### The effective hole mass and band gap of single layers

The table below lists the effective hole mass and band gap of 10 single layers, which I calculated with r2SCAN+rVV10 in VASP 6.6.1. I should add that the structures themselves were relaxed earlier with PBEsol, not with the method used for these values.

| crystal | hole mass (mₑ) | band gap (eV) |
|---|---|---|
| GaSe | 2.9 | 2.615 |
| ZrPtS4 | 1.2 | 1.416 |
| BiSbSe3 | 0.6 | 0.861 |
| W3TeS5 | 0.5 | 1.813 |
| ZrSn2S6 | 0.4 | 1.315 |
| B2CS | 0.4 | 1.723 |
| B6SeC3S2 | 0.4 | 1.520 |
| B6Se2C3S | 0.3 | 1.217 |
| B2SeC | 0.2 | 0.806 |
| GeTe | 0.1 | 0.596 |

Broadly, I see band gap and effective hole mass rising and falling together here, in the sense that a larger band gap tends to come with a larger effective hole mass. Not every pair fits. For B2CS and BiSbSe3 the band gap is 1.723 eV and 0.861 eV, the effective hole mass 0.4 mₑ and 0.6 mₑ, so B2CS has the smaller effective hole mass in spite of its larger band gap. Of the crystals in the table, GaSe has the largest effective hole mass (2.9 mₑ) and GeTe the smallest (0.1 mₑ).